The table below lists mean nearest-neighbour distance and minimum direct gap for 8 films that contain nitrogen. All values were calculated with r2SCAN in the unnamed plane-wave code.

```
crystal         crystal structure    film  mean nearest-neighbour distance (Å)  minimum direct gap (eV)
SrN6(010)                    Fddd  14.4 Å                               1.3809                    4.008
GeN2(001)                    Pa-3   9.4 Å                               1.6244                    2.092
GaN(110)              zinc blende   8.1 Å                               1.8995                    2.010
Sc3Al2N5(100)                C2/m   6.9 Å                               1.9838                    1.967
Si3N4(0001)                P6_3/m   4.4 Å                               1.6601                    1.798
Ga3AsN2(010)               Cmc2_1   8.9 Å                               1.9815                    1.644
MgGeN2(11-20)                P3m1   9.6 Å                               1.8501                    1.188
YScInN3(11-20)               P3m1   8.4 Å                               2.1905                    1.041
```

YScInN3(11-20) has the largest mean nearest-neighbour distance in the table, at 2.1905 Å. SrN6(010) has the smallest, at 1.3809 Å. Minimum direct gap and mean nearest-neighbour distance mostly move in opposite directions. Where the minimum direct gap is larger, the mean nearest-neighbour distance is usually smaller. Sc3Al2N5(100) and MgGeN2(11-20) go against this. Sc3Al2N5(100) has the larger minimum direct gap, 1.967 eV against 1.188 eV. Yet its mean nearest-neighbour distance is larger, 1.9838 Å against 1.8501 Å.